**Table of minimum direct gaps for crystals of space group P-6m2**

For 9 crystals of space group P-6m2, the minimum direct gaps were calculated with PBE0, using VASP 6.6.1, and are given in the following table. All calculations use structures relaxed beforehand with PBE+D3(BJ). Mean atomic masses are included for reference. They are fixed by the formula and are not calculated quantities.

\begin{tabular}{lrr}
\hline
crystal & mean atomic mass (u) & minimum direct gap (eV) \\
\hline
GaInTe2 & 109.94 & 1.6 \\
WMoSe2S2 & 83.64 & 1.9 \\
GaBPN & 31.38 & 1.5 \\
CaScH2N & 20.21 & 2.4 \\
GaInSe2 & 85.62 & 2.0 \\
GaInS2 & 62.17 & 2.6 \\
AlBAsN & 31.68 & 1.6 \\
InTe & 121.21 & 1.5 \\
AlB2PN2 & 17.93 & 1.0 \\
\hline
\end{tabular}

The minimum direct gap ranges from 1.0 eV for AlB2PN2 to 2.6 eV for GaInS2. For the crystals in the table, the mean atomic mass does not follow the minimum direct gap in any evident way. The 3 crystals that contain boron have a mean minimum direct gap of 1.4 eV. For the remaining crystals the mean is 2.0 eV. Descending the group in the series GaInS2 2.6 eV, GaInSe2 2.0 eV, GaInTe2 1.6 eV, the minimum direct gap drops from each member to the next.